## Table of density, formation energy and maximum atomic spin moment for crystals that contain oxygen

In the following table you will find 10 crystals that contain oxygen together with their density, formation energy and maximum atomic spin moment. All of these numbers were calculated with LDA in CP2K 2026.2.

| crystal | structure | density (g/cm³) | formation energy (eV/atom) | max. spin moment of an atom (μB) |
|---|---|---|---|---|
| NiAs2O6 | P-31m | 5.979 | -1.251 | 1.581 |
| ScFeBiSbO6 | R3 | 6.918 | -1.959 | 4.051 |
| NiP2O6 | P-31m | 4.898 | -1.988 | 1.609 |
| CrAsO4 | Cmcm | 4.967 | -1.649 | 2.923 |
| V2O3 | R-3c | 5.458 | -2.643 | 1.015 |
| NiSb2O6 | P-31m | 6.646 | -1.190 | 1.572 |
| VO2 | P4_2/mnm | 4.931 | -2.699 | 1.038 |
| VCrO4 | Cmcm | 4.216 | -2.453 | 2.797 |
| AlCuSnO4 | Imma | 6.027 | -1.862 | 0.000 |
| CrNiO4 | Cmcm | 4.597 | -1.653 | 1.254 |

There is no clear tendency linking the maximum atomic spin moments and the formation energies of these crystals. The maximum atomic spin moment ranges from 0.000 μB for AlCuSnO4 to 4.051 μB for ScFeBiSbO6.